### Table of volume per atom, formation energy and density for crystals of space group R-3

I used VASP 6.6.1 with LDA to calculate the volume per atom, formation energy and density of 11 crystals of space group R-3, and the table lists the results.

```
crystal	volume per atom (Å³)	formation energy (eV/atom)	density (g/cm³)
HgSnS3	21.8	-0.3892	6.3
Ba6Na2TaBiO12	16.4	-2.7372	6.7
LaAlO3	12.0	-3.4665	5.9
Lu3AlO6	12.0	-3.8216	9.0
CuSnO3	10.9	-1.3960	7.0
Sc3GaO6	10.8	-3.4944	4.6
LuAlO3	10.6	-3.6118	7.8
TeSeO6	10.3	-0.9228	6.1
MnAuC2O6	10.2	-1.2680	6.1
ScAlO3	9.8	-3.6685	4.1
AlGaO3	8.9	-2.8660	5.4
```

The volume per atom does not follow the formation energy in any evident way here. Crystals that contain aluminium, of which there are 5, average −3.4869 eV/atom in formation energy, while the others average −1.7013 eV/atom. LDA usually gives volumes slightly smaller than measured, and therefore densities slightly too high.